The following values of minimum optical phonon frequency, transverse speed of sound and density were obtained by calculation for 13 crystals of space group R-3m. All calculations used MACE-MPA-0+D3(BJ) as implemented in MACE.

| crystal | min. optical phonon at Γ (cm⁻¹) | transverse speed of sound (km/s) | density (g/cm³) |
|---|---|---|---|
| KSbS2 | 58.4 | 2.4 | 3.6 |
| YAl2CNO | 90.2 | 5.1 | 4.2 |
| Sc4AlN5 | 134.0 | 6.1 | 4.3 |
| Mg2TeSe | 81.5 | 2.8 | 4.7 |
| Sc4GaN5 | 101.6 | 5.5 | 4.9 |
| Y3Sc4N7 | 84.5 | 5.4 | 5.1 |
| Si5PbN8 | 133.8 | 5.5 | 5.8 |
| Sc3In2N5 | 79.0 | 4.4 | 6.2 |
| SiGe5N8 | 162.6 | 5.3 | 6.2 |
| NaTlSe2 | 68.1 | 1.6 | 6.5 |
| Zn3CdO4 | 79.4 | 2.9 | 7.2 |
| TaAgN2 | -73.5 | 2.6 | 9.7 |
| Hf5SiN8 | 51.1 | 3.0 | 10.1 |

Of all entries, Sc4AlN5 has the highest transverse speed of sound (6.1 km/s) and NaTlSe2 the lowest (1.6 km/s). As a tendency, the crystals whose minimum optical phonon frequency is higher also show a higher transverse speed of sound. Against the tendency, SiGe5N8 shows a higher minimum optical phonon frequency than Sc4GaN5 (162.6 cm⁻¹ against 101.6 cm⁻¹) together with a lower transverse speed of sound (5.3 km/s against 5.5 km/s). A mean transverse speed of sound of 4.8 km/s is found for the 9 crystals that contain nitrogen, and one of 2.4 km/s for the others. In the table below, a negative phonon frequency denotes an imaginary frequency. Such a value indicates that the structure is not stable in this form.